I have now computed formation energy, bulk modulus, density and volume per atom for 19 crystals that contain nitrogen with PET-MAD-S 1.6+D3(BJ), running UPET, and the results are collected in the following table.

```
crystal             formation energy (eV/atom)  bulk modulus (GPa)  density (g/cm³)  volume per atom (Å³)
ScAlGaN3 (I4mm)                        -1.3093               231.8             5.29                 9.617
YScN2 (P-1)                            -2.1227               163.6             5.20                12.915
Sc3Al2InN6 (Cm)                        -1.5570               189.5             5.11                10.491
AgC2N3 (Cmcm)                           0.3304                23.4             3.54                13.587
Al3GaIn2N6 (P31c)                      -0.9385               187.6             5.32                12.083
YSc2N3 (P-3m1)                         -2.1803               176.2             5.00                12.233
HgH4C3I2N (P-1)                        -0.2227                 9.7             4.33                17.735
YGa4InN6 (Cm)                          -0.7910               169.3             6.13                12.785
YScN2 (P4/nmm)                         -2.1298               161.3             5.18                12.968
Sc2GaIn3N6 (Cm)                        -0.7716               204.9             7.08                11.496
YAlGaN3 (P3m1)                         -1.1220               215.8             5.96                10.574
CuC2N3 (Cmcm)                           0.2835                16.3             2.72                13.165
Y2Sc3Al2N7 (R3m)                       -1.8762               195.0             4.92                11.196
Sc4GaN5 (C2/m)                         -1.8806               207.7             4.91                10.813
Y2AlGa3In2N8 (Pm)                      -0.8287               147.6             5.69                13.780
Sc2Al2InN5 (R-3m)                      -1.4674               227.2             5.35                10.195
MgZn3Si2Ge2N8 (P1)                     -0.8294               188.1             5.14                10.781
Y2Sc3In2N7 (Imm2)                      -1.5505               183.1             6.06                12.540
Mg2SiSnN4 (I-4)                        -0.9723               153.9             4.32                12.072
```

The bulk modulus ranges from 9.7 GPa for HgH4C3I2N to 231.8 GPa for ScAlGaN3. Broadly, a crystal with a higher bulk modulus has a smaller volume per atom in these results. The trend fails for YGa4InN6 and Mg2SiSnN4. YGa4InN6 leads in bulk modulus, 169.3 GPa to 153.9 GPa, and yet its volume per atom of 12.785 Å³ is larger than the 12.072 Å³ of Mg2SiSnN4. Among the crystals that contain carbon, 3 in all, the bulk modulus averages 16.5 GPa, against 187.7 GPa for the others.